## Table of surface energy, mean nearest-neighbour distance and electron affinity for films with (100) faces

All 9 films with (100) faces in the table were run through SIESTA with LDA to obtain their surface energy, mean nearest-neighbour distance and electron affinity.

| crystal | crystal structure | film | surface energy (J/m²) | mean nearest-neighbour distance (Å) | electron affinity (eV) |
|---|---|---|---|---|---|
| K5Ba2Sb3(100) | I4/mmm | 11.6 Å | 0.4 | 3.41 | 1.66 |
| Cd2TeSe(100) | Pmn2_1 | 6.7 Å | 0.4 | 2.64 | 4.05 |
| BaZnAsF(100) | P4/nmm | 8.4 Å | 0.8 | 2.49 | 2.51 |
| MgF2(100) | rutile | 13.9 Å | 1.1 | 1.95 | 3.00 |
| TiO2(100) | rutile | 11.5 Å | 1.2 | 1.87 | 5.74 |
| SrCu2S2(100) | I4/mmm | 11.2 Å | 1.3 | 2.39 | 3.48 |
| SnO2(100) | rutile | 11.9 Å | 1.5 | 2.05 | 6.92 |
| CaMnO3(100) | Pnma | 10.6 Å | 1.5 | 1.90 | 5.31 |
| ZnSiO3(100) | C2/m | 11.8 Å | 2.1 | 1.80 | 5.05 |

Set side by side, electron affinity and surface energy mostly move in the same direction, a larger electron affinity going with a higher surface energy. Compared with MgF2(100), Cd2TeSe(100) has a larger electron affinity, 4.05 eV against 3.00 eV, and nevertheless a lower surface energy, 0.4 J/m² against 1.1 J/m². Those that contain oxygen, 4 in number, average an electron affinity of 5.75 eV. For the other crystals the mean is 2.94 eV.